Calculated mean nearest-neighbour distance and Young's modulus for crystals of space group Pmmm

For 20 crystals of space group Pmmm, we calculated the mean nearest-neighbour distance and Young's modulus with PBE, using CP2K 2026.2, and collect the results here.

| crystal | mean nearest-neighbour distance (Å) | Young's modulus (GPa) |
|---|---|---|
| Cs2Pb2I3Br3 | 3.33 | 19.41 |
| CsPbI2Cl | 3.29 | 10.88 |
| Cs2Ge2I3Br3 | 3.12 | 29.14 |
| CsGeI2Cl | 3.10 | 23.54 |
| SnPb3Se2S2 | 3.03 | 75.23 |
| CsKPdBr4 | 2.82 | 12.43 |
| TaNbMo2 | 2.78 | 201.25 |
| ZrTaGe2 | 2.72 | 153.47 |
| ZrTaSi2 | 2.67 | 175.22 |
| HfVSi2 | 2.63 | 152.73 |
| TiAlCoPt | 2.62 | 192.97 |
| Ti3NbSi2Ge2 | 2.62 | 135.20 |
| TiVSi2 | 2.56 | 150.80 |
| TaVSi2 | 2.55 | 215.82 |
| AlCuIr | 2.52 | 153.70 |
| VWSi2 | 2.52 | 228.55 |
| VMoSi2 | 2.52 | 212.65 |
| AlCuRh | 2.51 | 125.54 |
| AlCoCu | 2.40 | 155.26 |
| SiGe2SnO8 | 1.90 | 290.74 |

The highest Young's modulus in the table belongs to SiGe2SnO8 (290.74 GPa), the lowest to CsPbI2Cl (10.88 GPa). Crystals with a higher Young's modulus tend to have a smaller mean nearest-neighbour distance. Compare TaNbMo2 and AlCuRh: TaNbMo2 has the higher Young's modulus, 201.25 GPa against 125.54 GPa, yet its mean nearest-neighbour distance of 2.78 Å is larger than the 2.51 Å found for AlCuRh. For the 5 crystals that contain caesium, the mean Young's modulus is 19.08 GPa, compared with 174.61 GPa for all other entries.